Using UPET 0.3.1, the density, Young's modulus and elastic constant C12 were calculated at the PET-OMat-S level for 9 crystals that contain thallium, and the values are summarised in the following table.

```
crystal	structure	density (g/cm³)	Young's modulus (GPa)	C12 (GPa)
MgTiTlAg	F-43m	8.1	64.1	64.6
TlI	rock salt	6.1	15.0	4.1
ZnTlAsSe	R3m	6.3	53.2	31.5
TlBr	rock salt	6.1	16.8	6.3
Cs2TlAuI6	P4/mmm	5.2	10.8	10.8
In2TlP3	I-4m2	5.4	70.8	22.3
TlCl	rock salt	5.7	18.8	9.7
Cs2TlNiF6	Fm-3m	5.8	58.8	28.3
VTlC2	R3m	7.8	115.7	111.3
```

The highest elastic constant C12 in the table is that of VTlC2 (111.3 GPa), and the lowest is that of TlI (4.1 GPa). Crystals with a higher Young's modulus generally have a higher elastic constant C12 as well. The comparison of TlBr with Cs2TlAuI6 runs counter to this trend. Although TlBr has the higher Young's modulus of the two (16.8 GPa against 10.8 GPa), its elastic constant C12 is lower (6.3 GPa against 10.8 GPa). The elastic constant C12 diminishes with each step down the group in the series TlCl 9.7 GPa, TlBr 6.3 GPa, TlI 4.1 GPa, in which all other elements are kept the same.